The values in the table are the maximum gap near the Fermi level and maximum atomic spin moment of 7 point defects in crystals that contain oxygen, each calculated with HSEsol in VASP. The atomic positions and cells came from an earlier relaxation with r2SCAN.

```
crystal    crystal structure                             defect  max. gap near the Fermi level (eV)  max. spin moment of an atom (μB)
SiO2                  P3_221         Al-doped, cell of 27 atoms                                 6.6                             0.337
ZrO2                P4_2/nmc          Y-doped, cell of 24 atoms                                 5.3                             0.077
Ta2O5                   Pbam         Zr-doped, cell of 28 atoms                                 3.7                             0.379
LaYTa2O8                  C2  Cu interstitial, cell of 25 atoms                                 2.8                             0.158
BaHf2PbO6               Pmm2                            4.17% N                                 2.4                             0.521
Ti2GaCuO6                 R3         Mn-doped, cell of 40 atoms                                 1.7                             4.521
SrCu2O2             I4_1/amd                            12.5% N                                 1.6                             0.397
```

The maximum gap near the Fermi level ranged from 1.6 eV for SrCu2O2 with 12.5% N to 6.6 eV for Al-doped SiO2. The maximum atomic spin moment and the maximum gap near the Fermi level tended to move in opposite directions in this table. Not every pair followed this tendency. Al-doped SiO2 had the larger maximum atomic spin moment (0.337 μB against 0.077 μB for Y-doped ZrO2), yet its maximum gap near the Fermi level was larger: 6.6 eV against 5.3 eV.